This table gives calculated values, not measured ones: the volume per atom and band gap of 17 crystals that contain oxygen, obtained with LDA in SIESTA. The calculations do not produce the mean atomic mass. It comes directly from the chemical formula.

| crystal | volume per atom (Å³) | band gap (eV) | mean atomic mass (u) |
|---|---|---|---|
| Zr2SiGeO8 (I-4) | 9.9 | 4.006 | 34.26 |
| ZrHf2Pb3O9 (P4/mmm) | 13.7 | 2.372 | 80.92 |
| Ca4Se3O (Pm-3m) | 22.0 | 1.910 | 51.65 |
| HfSn3O6 (P4/mmm) | 13.3 | 1.779 | 63.06 |
| Mg2Zn3O5 (Imm2) | 11.5 | 1.776 | 32.47 |
| NbNO (C2/m) | 13.2 | 1.648 | 40.97 |
| LiNbO3 (P4mm) | 12.1 | 1.592 | 29.57 |
| MgZn2Ga2O6 (R3m) | 10.8 | 1.465 | 35.50 |
| BiSb3Br4O4 (I4mm) | 19.1 | 1.373 | 79.82 |
| Pb3SeO6 (Cmcm) | 18.3 | 1.222 | 79.66 |
| AlGa2Ag3O6 (C2/m) | 11.3 | 1.079 | 48.84 |
| Zn3CdO4 (Pm) | 12.4 | 0.436 | 46.57 |
| Al2Ge2O5 (P-3m1) | 10.6 | 0.000 | 31.02 |
| PbO2 (rutile) | 14.2 | 0.000 | 79.73 |
| Ba2TaIrO6 (P4/mmm) | 13.0 | 0.000 | 74.38 |
| HfIrRu2O8 (C2/m) | 10.7 | 0.000 | 58.40 |
| PdPbO2 (Imma) | 14.5 | 0.000 | 86.40 |

- The volume per atom ranges from 9.9 Å³ for Zr2SiGeO8 to 22.0 Å³ for Ca4Se3O.
- Where the volume per atom is larger, the mean atomic mass is mostly higher too.
- The tendency does not hold between Ca4Se3O and ZrHf2Pb3O9: the volume per atom is 22.0 Å³ for Ca4Se3O and 13.7 Å³ for ZrHf2Pb3O9, but the mean atomic mass is 51.65 u for Ca4Se3O and 80.92 u for ZrHf2Pb3O9, so Ca4Se3O has the lower mean atomic mass.
- A further exception is NbNO. Compared with HfIrRu2O8, it shows a larger volume per atom (13.2 Å³ versus 10.7 Å³) but a mean atomic mass that is lower (40.97 u versus 58.40 u).
- For Al2Ge2O5 and HfIrRu2O8, the mean atomic mass differs clearly (31.02 u and 58.40 u), although the volume per atom is nearly the same (10.6 Å³ and 10.7 Å³).

Volumes from LDA tend to come out slightly below measured values, which makes the densities slightly too high. These results do not establish that every crystal listed can be synthesised. Some are known only as calculated structures.